**Films with (11-20) faces and their electron affinity, minimum direct gap and ionisation energy**

The following table gathers calculated electron affinity, minimum direct gap and ionisation energy for 9 films with (11-20) faces. The calculations were performed in GPAW 26.7.0 at the LDA level. The geometries used here are those obtained from an earlier relaxation with PBEsol.

| crystal | crystal structure | film | electron affinity (eV) | minimum direct gap (eV) | ionisation energy (eV) |
|---|---|---|---|---|---|
| AlP(11-20) | wurtzite | 9.7 Å | 4.171 | 1.832 | 5.956 |
| Pb2SeS(11-20) | R-3m | 8.5 Å | 3.655 | 1.126 | 4.717 |
| MgSe(11-20) | wurtzite | 8.4 Å | 3.805 | 2.723 | 6.528 |
| Ga3SbAsP(11-20) | P3m1 | 4.1 Å | 4.023 | 1.603 | 5.395 |
| GeTe(11-20) | R3m | 4.2 Å | 4.056 | 0.710 | 4.557 |
| CsKPtC2(11-20) | – | 10 Å, Cs at the surface | 1.371 | 0.878 | 2.248 |
| CdHgTeS(11-20) | P3m1 | 8.7 Å | 4.637 | 1.035 | 5.673 |
| ZnCdTe2(11-20) | R3m | 6.6 Å | 3.837 | 1.601 | 5.437 |
| CaLiGaAs2(11-20) | P3m1 | 8.3 Å | 3.754 | 0.547 | 4.301 |

No crystal in the table exceeds MgSe(11-20) in minimum direct gap (2.723 eV), and none falls below CaLiGaAs2(11-20) (0.547 eV). Taken as a whole, the table shows the minimum direct gap increasing with the ionisation energy, albeit not in every case. Compare CdHgTeS(11-20) with Ga3SbAsP(11-20): the ionisation energy is higher for CdHgTeS(11-20) (5.673 eV, against 5.395 eV), whereas the minimum direct gap is smaller (1.035 eV, against 1.603 eV).